Below are 18 crystals of space group Cmcm. For each one the electron mean free path at 300 K and density of states near the Fermi level were calculated with PBEsol, using the unnamed code.

| crystal | electron mean free path at 300 K (nm) | DOS within 0.2 eV of the Fermi level (states/eV per atom) |
|---|---|---|
| InAg2 | 17.9 | 0.27 |
| AlAg2 | 16.4 | 0.28 |
| TiSi2 | 14.1 | 0.26 |
| HfGe | 10.3 | 0.31 |
| SrSi | 9.2 | 0.39 |
| ScSi | 9.2 | 0.52 |
| ScSi2 | 9.0 | 0.36 |
| TiGe | 8.4 | 0.47 |
| YGe | 8.1 | 0.49 |
| KSn | 7.8 | 0.46 |
| CaSn | 7.7 | 0.50 |
| Ir2W | 7.6 | 0.57 |
| TiNi | 7.3 | 0.67 |
| NbP | 4.8 | 0.55 |
| Rh2W | 4.8 | 0.82 |
| ZrV2C | 4.5 | 0.74 |
| TaSi2 | 3.6 | 0.42 |
| Ti3Ru | 3.5 | 1.01 |

- As a rule, the electron mean free path at 300 K is shorter in the crystals whose density of states near the Fermi level is higher. The rule is not strict.
- Not every pair follows the trend. Take ScSi and TaSi2, with a density of states near the Fermi level of 0.52 states/eV per atom and 0.42 states/eV per atom. The electron mean free path at 300 K values are 9.2 nm and 3.6 nm. So the electron mean free path at 300 K of ScSi is longer, against the trend.
- Of all the crystals, InAg2 has the longest electron mean free path at 300 K. It is 17.9 nm. At the other end stands Ti3Ru, with 3.5 nm.